Elemental crystals: Fermi velocity and density of states at the Fermi level

The table below gives the Fermi velocity and density of states at the Fermi level of 7 elemental crystals, calculated with PBEsol in FLEUR.

```json
[
  {"crystal": "Mn (fcc)", "mean Fermi velocity (×10⁵ m/s)": 4.15, "DOS at the Fermi level (states/eV per atom)": 1.4},
  {"crystal": "Fe (bcc)", "mean Fermi velocity (×10⁵ m/s)": 4.16, "DOS at the Fermi level (states/eV per atom)": 1.0},
  {"crystal": "Nb (fcc)", "mean Fermi velocity (×10⁵ m/s)": 5.22, "DOS at the Fermi level (states/eV per atom)": 1.5},
  {"crystal": "Ru (fcc)", "mean Fermi velocity (×10⁵ m/s)": 6.91, "DOS at the Fermi level (states/eV per atom)": 1.1},
  {"crystal": "Cu (fcc)", "mean Fermi velocity (×10⁵ m/s)": 10.84, "DOS at the Fermi level (states/eV per atom)": 0.3},
  {"crystal": "Sb (Pm-3m)", "mean Fermi velocity (×10⁵ m/s)": 16.27, "DOS at the Fermi level (states/eV per atom)": 0.5},
  {"crystal": "Bi (Pm-3m)", "mean Fermi velocity (×10⁵ m/s)": 17.07, "DOS at the Fermi level (states/eV per atom)": 0.6}
]
```

- Of all entries, Mn shows the lowest Fermi velocity, 4.15 ×10⁵ m/s, while Bi shows the highest, 17.07 ×10⁵ m/s.
- As a rule, the Fermi velocity is lower where the density of states at the Fermi level is higher, though the trend is not strict.
- The trend does not hold for Bi and Cu. Although Bi has a higher density of states at the Fermi level (0.6 states/eV per atom versus 0.3 states/eV per atom), its Fermi velocity is higher, at 17.07 ×10⁵ m/s compared with 10.84 ×10⁵ m/s.